We computed the mean nearest-neighbour distance and ionisation energy of 9 sheets that contain hafnium at the r2SCAN+D3(BJ) level in VASP, and the table gathers the values.

```
crystal             form  mean nearest-neighbour distance (Å)  ionisation energy (eV)
HfS2            3 layers                               2.5353                   6.679
HfTiS4      single layer                               2.4532                   6.411
HfS3            2 layers                               2.3215                   6.200
Hf3Se5S         2 layers                               2.6050                   5.941
HfTiSe2S2   single layer                               2.4962                   5.863
ZrHf2TiSe8  single layer                               2.6154                   5.769
Hf2TeSeS2   single layer                               2.6122                   5.153
HfTeS       single layer                               2.6452                   5.062
HfTeSe          3 layers                               2.7357                   4.919
```

At the top end of the ionisation energy values sits HfS2 with 6.679 eV. At the bottom end is HfTeSe with 4.919 eV. As a rule, though not a strict one, the ionisation energy decreases as the mean nearest-neighbour distance increases.

The trend does not hold for HfS2 and HfS3. Although the mean nearest-neighbour distance of HfS2 is larger (2.5353 Å versus 2.3215 Å), its ionisation energy (6.679 eV) is higher than that of HfS3 (6.200 eV). Of the crystals listed, 3 contain tellurium. Their ionisation energy averages 5.045 eV, against 6.144 eV for the remaining ones.